For 14 crystals that contain nickel, I calculated maximum zone-centre phonon frequency without LO shift, minimum optical phonon frequency and formation energy with PET-OMat-S in UPET, and the table collects them.

```
crystal    structure  max. phonon at Γ, no LO shift (cm⁻¹)  min. optical phonon at Γ (cm⁻¹)  formation energy (eV/atom)
InNi3CuAg      P-6m2                                240.60                           -80.70                      0.1475
InNiSn          Amm2                                156.74                            56.21                     -0.0579
Ni3Ag2P         R-3m                                336.10                            83.92                     -0.1119
Co6NiIr        P-6m2                                263.57                           106.79                      0.0034
Ni4Mo           I4/m                                251.35                           194.47                     -0.1000
LiNiAgTe2       C2/m                                446.44                          -143.34                     -0.0771
CaZrNi10      P6/mmm                                367.31                            80.75                     -0.1936
NiPd           P-3m1                                265.75                            63.90                      0.0789
NiCuAgSn      Pmn2_1                                196.26                            31.91                     -0.0001
TaNi2Si         P4mm                                322.40                           111.90                     -0.3021
TaNiSi4         R-3m                                377.78                           116.98                     -0.2143
CoNiW2        P4/mmm                                227.40                            97.68                      0.2326
Ni2HgSn         P6mm                                250.51                            39.84                     -0.0722
CeFeNiSi        Cmcm                                413.90                            75.95                     -0.5697
```

For CeFeNiSi the formation energy is -0.5697 eV/atom, the lowest in the set, whereas CoNiW2 reaches 0.2326 eV/atom, the highest. There is a tendency for formation energy and maximum zone-centre phonon frequency without LO shift to move in opposite directions: where the formation energy is higher, the maximum zone-centre phonon frequency without LO shift is usually lower. Not every crystal follows the trend. For LiNiAgTe2 the formation energy is -0.0771 eV/atom, higher than the -0.3021 eV/atom of TaNi2Si, and still its maximum zone-centre phonon frequency without LO shift (446.44 cm⁻¹) is higher than that of TaNi2Si (322.40 cm⁻¹). There is also a mismatch between InNi3CuAg and InNiSn. With 0.1475 eV/atom, InNi3CuAg has a higher formation energy than InNiSn at -0.0579 eV/atom, and still the maximum zone-centre phonon frequency without LO shift of InNi3CuAg, 240.60 cm⁻¹, is higher than the 156.74 cm⁻¹ found for InNiSn. Imaginary phonon frequencies show up as negative values in the table. Whenever one appears, the structure is not stable in the form that was calculated.